Results for crystals of two elements: transverse speed of sound, Poisson's ratio and shear modulus

This table collects the transverse speed of sound, Poisson's ratio and shear modulus of 12 crystals of two elements. The values come from PET-MAD-S 1.6 calculations carried out in UPET.

| crystal | transverse speed of sound (km/s) | Poisson's ratio | shear modulus (GPa) |
|---|---|---|---|
| Au3Sn (Imm2) | 0.86 | 0.442 | 11.2 |
| ThSn3 (Cu3Au type) | 1.50 | 0.376 | 21.0 |
| LaZn (CsCl type) | 1.52 | 0.345 | 14.9 |
| Si5Sn (R32) | 1.93 | 0.393 | 15.2 |
| Nb3Te4 (P6_3/m) | 2.07 | 0.263 | 30.3 |
| CuAg3 (Cu3Au type) | 2.12 | 0.297 | 45.4 |
| CuIr (WC type) | 2.40 | 0.316 | 92.9 |
| ScCd (CsCl type) | 2.44 | 0.271 | 35.3 |
| InP (rock salt) | 2.92 | 0.238 | 49.5 |
| Al6Ag (R-3) | 3.18 | 0.308 | 40.3 |
| TiP (rock salt) | 4.22 | 0.251 | 75.0 |
| ScN (P6_3/mmc) | 4.30 | 0.309 | 67.9 |

No crystal in the table exceeds the transverse speed of sound of ScN, which is 4.30 km/s. None falls below that of Au3Sn, which is 0.86 km/s. The shear modulus and the transverse speed of sound broadly increase together across the table. The trend does not hold for CuIr against Al6Ag. Although CuIr has a higher shear modulus, 92.9 GPa compared with 40.3 GPa, its transverse speed of sound of 2.40 km/s is lower than the 3.18 km/s of Al6Ag. Crystals that contain tin, 3 in number, show a mean transverse speed of sound of 1.43 km/s, while the others show 2.80 km/s.